For 10 crystals of space group I-4 we calculated the effective hole mass and band gap with WC in GPAW 26.7.0, and the results are in the table below. The crystal structures had been relaxed with PBEsol before these calculations. Keep in mind that the mean atomic mass is worked out from the formula alone.

| crystal | hole mass (mₑ) | band gap (eV) | mean atomic mass (u) |
|---|---|---|---|
| In5AsP4 | 0.07 | 0.34 | 77 |
| Cd5Te4Se | 0.13 | 0.55 | 115 |
| AlGaCu2Te4 | 0.16 | 0.65 | 92 |
| GaInTe5 | 0.30 | 0.78 | 118 |
| Zn5Te4Se | 0.19 | 1.16 | 92 |
| Al5AsP4 | 0.33 | 1.41 | 33 |
| Ga5AsP4 | 0.19 | 1.43 | 55 |
| GeCS4 | 0.47 | 1.73 | 35 |
| SiGeS4 | 1.11 | 2.25 | 38 |
| WMoPb2O8 | 1.34 | 2.64 | 69 |

In terms of effective hole mass, In5AsP4 sits at the low end with 0.07 mₑ and WMoPb2O8 at the high end with 1.34 mₑ. There is a rough trend that the effective hole mass is larger where the band gap is larger. Ga5AsP4 and GaInTe5 do not follow this. The band gap of Ga5AsP4 is larger (1.43 eV versus 0.78 eV), but its effective hole mass of 0.19 mₑ is smaller than the 0.30 mₑ of GaInTe5.